# Change in volume per atom and distance to the site's neighbours for a set of point defects in crystals that contain lead

The table below lists the change in volume per atom and distance to the site's neighbours of 18 point defects in crystals that contain lead, calculated with PET-OMat-S in UPET 0.3.1.

| crystal | crystal structure | defect | change in volume (%) | mean distance to neighbours (Å) |
|---|---|---|---|---|
| PbO2 | Pnma | 6.25% S | 9.734 | 2.6650 |
| ZrTi2Pb3O9 | P4mm | In-doped, cell of 30 atoms | 5.506 | 2.0683 |
| Si3Pb | R3m | 16.7% As | 3.335 | 2.6803 |
| Al2PbS4 | Cccm | Cd-doped, cell of 28 atoms | 2.513 | 2.5519 |
| Li2MgPbP2O8 | P-3 | 12.5% N | 2.179 | 1.6453 |
| InPbTe2 | R-3m | 25% Cl | 1.952 | 3.2558 |
| CaNi4Si2Pb | P-6m2 | Pt-doped, cell of 32 atoms | 1.453 | 2.5924 |
| Si14GePb | P-42m | Al-doped, cell of 32 atoms | 0.945 | 2.4505 |
| Pb2TeSe | P-1 | Sb-doped, cell of 32 atoms | 0.802 | 3.1580 |
| Mg2Pb4Se3S3 | Cm | As-doped, cell of 24 atoms | 0.435 | 2.9600 |
| Au2Pb | cubic Laves | Ag-doped, cell of 24 atoms | 0.063 | 2.8833 |
| Pb2SeS | P4/mmm | 25% As | -0.207 | 3.0393 |
| Si2Ge3Pb | P3m1 | P-doped, +0.75% biaxial strain in the (0001) plane, cell of 24 atoms | -0.317 | 2.5465 |
| Pb6SeS5 | P-3m1 | 5.56% Cu | -0.685 | 2.7721 |
| BaGe2PbO6 | P4/mmm | 25% Al | -0.999 | 1.9867 |
| SnPbTeS | R3m | 25% Ga | -2.658 | 2.9555 |
| Ti2SnPbO6 | P4mm | 16.7% F | -3.080 | 2.0333 |
| Pb3TeSe2 | P-3m1 | 16.7% Ga, −1.5% biaxial strain in the (0001) plane | -3.208 | 2.9532 |

The smallest change in volume per atom is obtained for Pb3TeSe2 with 16.7% Ga (-3.208 %) and the largest change in volume per atom for PbO2 with 6.25% S (9.734 %). The values of distance to the site's neighbours show no clear dependence on change in volume per atom here.